The following values of the band gap and extinction coefficient at 193 nm refer to 10 crystals that contain yttrium and were obtained from r2SCAN calculations performed with VASP.

| crystal | structure | band gap (eV) | extinction coefficient at 193 nm |
|---|---|---|---|
| YAlO3 | cubic perovskite | 3.4 | 1.3 |
| LaYO3 | cubic perovskite | 2.5 | 1.4 |
| Lu2YAlN | P4/mmm | 0.0 | 1.7 |
| Y3AlN | Pm-3m | 0.0 | 1.6 |
| LuYN2 | P-3m1 | 0.4 | 1.1 |
| LuY2AlN | P4/mmm | 0.0 | 1.7 |
| Lu5YAl2N2 | I4/mmm | 0.0 | 1.6 |
| YCuS2 | P-4m2 | 1.6 | 1.5 |
| YScC3N6 | Cm | 2.4 | 1.0 |
| LaYAl2O6 | P-3m1 | 4.2 | 0.4 |

In general, a higher extinction coefficient at 193 nm goes together with a smaller band gap in this set, although the relation is not strict. One departure from this pattern concerns YAlO3 and YScC3N6. The extinction coefficient at 193 nm of YAlO3 is higher (1.3 against 1.0), while its band gap is larger (3.4 eV against 2.4 eV). The same departure is seen for LaYO3 relative to LuYN2: with 1.4 against 1.1, LaYO3 has the higher extinction coefficient at 193 nm, and yet its band gap (2.5 eV) is larger than that of LuYN2 (0.4 eV). Separating the 3 crystals that contain oxygen from the others gives mean extinction coefficient at 193 nm values of 1.0 and 1.5 respectively.